Calculated elastic constant C33, minimum direct gap and elastic constant C44 of crystals of three elements

For each of 13 crystals of three elements, the table gives elastic constant C33, minimum direct gap and elastic constant C44. The values come from calculations with revPBE, carried out in SIESTA 5.4.2.

<table>
<tr><th>crystal</th><th>structure</th><th>C33 (GPa)</th><th>minimum direct gap (eV)</th><th>C44 (GPa)</th></tr>
<tr><td>InBP2</td><td>P-4m2</td><td>182</td><td>0.54</td><td>63.93</td></tr>
<tr><td>ZnSiN2</td><td>P3m1</td><td>342</td><td>0.61</td><td>65.06</td></tr>
<tr><td>YIn2N3</td><td>P-3m1</td><td>280</td><td>0.67</td><td>69.02</td></tr>
<tr><td>InBN2</td><td>P-4m2</td><td>378</td><td>0.78</td><td>104.66</td></tr>
<tr><td>CdPbSe2</td><td>R-3m</td><td>73</td><td>0.84</td><td>23.65</td></tr>
<tr><td>GaBP2</td><td>P-4m2</td><td>205</td><td>0.87</td><td>91.06</td></tr>
<tr><td>K4HgAs2</td><td>R-3m</td><td>42</td><td>0.89</td><td>4.70</td></tr>
<tr><td>LiBiO3</td><td>R-3</td><td>69</td><td>0.92</td><td>8.78</td></tr>
<tr><td>Al3As2P</td><td>P3m1</td><td>143</td><td>2.05</td><td>37.83</td></tr>
<tr><td>ScInN2</td><td>R-3m</td><td>330</td><td>2.12</td><td>77.02</td></tr>
<tr><td>SnCO4</td><td>I-4</td><td>48</td><td>3.07</td><td>26.23</td></tr>
<tr><td>ScGaO3</td><td>R32</td><td>256</td><td>3.53</td><td>67.77</td></tr>
<tr><td>CsNaF2</td><td>R-3m</td><td>49</td><td>5.57</td><td>14.97</td></tr>
</table>

- The highest elastic constant C33 in the table belongs to InBN2 (378 GPa), the lowest elastic constant C33 to K4HgAs2 (42 GPa).
- Where the elastic constant C33 is higher, the elastic constant C44 is mostly higher as well.
- Against the trend, ZnSiN2, although its elastic constant C33 (342 GPa) is higher than that of GaBP2 (205 GPa), has an elastic constant C44 of 65.06 GPa, which is lower than the 91.06 GPa of GaBP2.
- The comparison of LiBiO3 with SnCO4 is also not in line with the tendency: LiBiO3 has the higher elastic constant C33 of the two (69 GPa for LiBiO3, 48 GPa for SnCO4), and nevertheless its elastic constant C44 is lower (8.78 GPa for LiBiO3, 26.23 GPa for SnCO4).
- Averaged over the 4 crystals that contain nitrogen, the elastic constant C33 is 332 GPa. Over the others it is 119 GPa.